Using GPAW at the PBEsol level, we computed the band gaps of 6 crystals of space group P-4m2. The table collects these results. Each crystal structure was first relaxed with PBE, and the calculations started from these geometries. No calculation is behind the mean atomic mass. The formula of each crystal determines it.

| crystal | band gap (eV) | mean atomic mass (u) |
|---|---|---|
| HfTi3O8 | 1.9 | 38 |
| HfSnO4 | 1.7 | 60 |
| Zn2TeS | 0.8 | 73 |
| In4SbAsP2 | 0.0 | 90 |
| Cd2TeS | 0.3 | 96 |
| Hg2TeS | 0.0 | 140 |

Consider Zn2TeS 0.8 eV, Cd2TeS 0.3 eV, Hg2TeS 0.0 eV. Only one element changes, down a group, and the band gap goes down at every step. Compare the mean atomic mass with the band gap: where the first is higher, the second is usually smaller. Cd2TeS and In4SbAsP2 go against this. The mean atomic mass is higher for Cd2TeS (96 u) than for In4SbAsP2 (90 u), whereas the band gap of Cd2TeS, 0.3 eV, is larger than that of In4SbAsP2, 0.0 eV. The 3 crystals that contain sulfur have a mean band gap of 0.4 eV, the others one of 1.2 eV.